For 15 crystals of space group Cmmm that contain oxygen, the table gives the band gaps that HSE06@PBE calculations in GPAW 26.7.0 yield. The crystal structures come from an earlier relaxation with PBE. The formula alone fixes the mean atomic mass, so this column does not depend on the calculations.

\begin{tabular}{lrr}
\hline
crystal & mean atomic mass (u) & band gap (eV) \\
\hline
Mg3SnO4 & 32 & 1.189 \\
Lu3TaO7 & 74 & 4.915 \\
SnTeO4 & 52 & 1.382 \\
NaLiNb2O6 & 31 & 3.553 \\
BaSrHf2O6 & 68 & 5.324 \\
La2TaAlO7 & 54 & 2.025 \\
Al2TeO6 & 31 & 2.169 \\
Ba2Cl2O & 72 & 4.505 \\
LiAlO2 & 16 & 5.742 \\
ZrHfO4 & 56 & 5.610 \\
BaCaZr2O6 & 46 & 4.979 \\
TaBiO4 & 76 & 3.076 \\
Sr3ZrSn2O9 & 49 & 3.969 \\
LiGaO2 & 27 & 4.388 \\
Ta2O5 & 63 & 3.950 \\
\hline
\end{tabular}

Across the table, the mean atomic mass and the band gap vary without any evident connection. The 3 crystals that contain tin have a mean band gap of 2.180 eV, the others a mean of 4.186 eV. The smallest band gap belongs to Mg3SnO4 (1.189 eV), the largest band gap to LiAlO2 (5.742 eV).